Here are Young's modulus and formation energy of 18 crystals of four elements. Every number comes from a SevenNet-l3i5+D3(BJ) calculation in SevenNet.

| crystal | Young's modulus (GPa) | formation energy (eV/atom) |
|---|---|---|
| Sc2AlInO6 (P-6m2) | 173.2 | -2.88 |
| LuScNi2Sb2 (R3m) | 111.2 | -0.95 |
| Na2NbSbO6 (R-3) | 157.8 | -2.07 |
| MgZnSi2O6 (Pmc2_1) | 333.9 | -2.41 |
| Li2Ga2SeS3 (C2) | 49.7 | -1.08 |
| YSc2In2N5 (C2/m) | 246.1 | -1.15 |
| Ba2SrZr3O9 (P4/mmm) | 224.3 | -3.30 |
| LaLuAl2O6 (P4/mmm) | 292.7 | -3.34 |
| Sr2SiCO6 (R32) | 57.6 | -2.52 |
| GaInCu2O4 (P-3m1) | 120.6 | -1.20 |
| Cd3Bi2S2Cl8 (C2/m) | 28.2 | -0.99 |
| W3MoTe2Se6 (Pm) | 48.9 | -0.48 |
| Ca4Hf3SnO12 (P-1) | 223.1 | -3.22 |
| Mg2GeSnO6 (Cc) | 96.8 | -2.06 |
| AlGaAg2S4 (Aem2) | 38.5 | -0.63 |
| SnSb2Te2Se2 (R3m) | 44.7 | -0.26 |
| AlInPO5 (P1) | 101.3 | -2.26 |
| Zn3CdHg2S6 (Cm) | 49.3 | -0.60 |

Sorting by Young's modulus roughly reverses the order by formation energy, with a higher Young's modulus usually meaning a lower formation energy. The tendency breaks for YSc2In2N5 and Sr2SiCO6. Although the Young's modulus of YSc2In2N5 (246.1 GPa) is higher than that of Sr2SiCO6 (57.6 GPa), the formation energy of YSc2In2N5 (-1.15 eV/atom) is higher than that of Sr2SiCO6 (-2.52 eV/atom). Splitting the table, the 10 crystals that contain oxygen average -2.53 eV/atom in formation energy, against -0.77 eV/atom for all others.